Here we compare 7 point defects in crystals that contain sodium. We calculate their maximum atomic spin moment and outward shift of the neighbours with PBEsol, using VASP.

| crystal | crystal structure | defect | max. spin moment of an atom (μB) | mean outward shift of neighbours (Å) |
|---|---|---|---|---|
| NaLiNb2O6 | R3 | Nb-on-Na antisite, cell of 40 atoms | 0.00 | −0.20 |
| NaSbO2 | C2/c | Sb vacancy, cell of 31 atoms | 0.07 | 0.56 |
| Na2S | Pnma | Na vacancy (3-fold site), cell of 23 atoms | 0.09 | 0.16 |
| Na3AgS2 | Ibam | S-on-Ag antisite, cell of 24 atoms | 0.25 | 0.14 |
| Na6BrClO2 | Fm-3m | Na vacancy, cell of 39 atoms | 0.26 | 0.11 |
| Na3CuO2 | Ibam | Na vacancy (11-fold site), cell of 23 atoms | 0.27 | −0.09 |
| NaHO | Pbcm | H vacancy, cell of 23 atoms | 0.64 | 0.14 |

Knowing the maximum atomic spin moment of a crystal in this table tells us little about its outward shift of the neighbours. The Sb vacancy in NaSbO2 has the largest outward shift of the neighbours in the table, 0.56 Å, and the Nb-on-Na antisite in NaLiNb2O6 has the smallest outward shift of the neighbours, −0.20 Å.